Films with (001) faces: calculated minimum direct gap, electron affinity, mean nearest-neighbour distance and surface energy

For 10 films with (001) faces, the minimum direct gap, electron affinity, mean nearest-neighbour distance and surface energy were calculated with r2SCAN, using VASP. The results are given in the table below.

```
crystal       crystal structure    film  minimum direct gap (eV)  electron affinity (eV)  mean nearest-neighbour distance (Å)  surface energy (J/m²)
ZnS(001)               P4_2/mnm   7.6 Å                      3.1                   3.279                               2.2496                  0.572
Na3SbS4(001)              I-43m  10.7 Å                      2.6                   3.956                               2.5612                  0.279
SnO2(001)              P4_2/mnm   8.0 Å                      1.1                   5.626                               2.0039                  2.241
BaCeO3(001)                Pnma   6.2 Å                      2.4                   2.658                               2.2388                  0.916
BeO(001)               P4_2/mnm  10.8 Å                      6.2                   1.088                               1.5817                  1.951
SrZrO3(001)                Pnma  11.5 Å                      4.2                   1.764                               2.1236                  1.308
ScNbO4(001)                P2/c   5.1 Å                      3.2                   3.862                               1.8946                  1.270
PbF2(001)              P4_12_12  10.0 Å                      4.5                   2.190                               2.3184                  0.374
PbS(001)              rock salt  15.0 Å                      1.1                   3.356                               2.8370                  0.266
TaNO(001)                P2_1/c   5.2 Å                      2.2                   4.524                               1.9170                  1.596
```

The surface energy broadly runs against the mean nearest-neighbour distance: where the mean nearest-neighbour distance is larger, the surface energy is mostly lower. One exception concerns SnO2(001) and ScNbO4(001). The mean nearest-neighbour distance is larger for SnO2(001) (2.0039 Å) than for ScNbO4(001) (1.8946 Å), while the surface energy of SnO2(001), at 2.241 J/m², is higher than that of ScNbO4(001), at 1.270 J/m².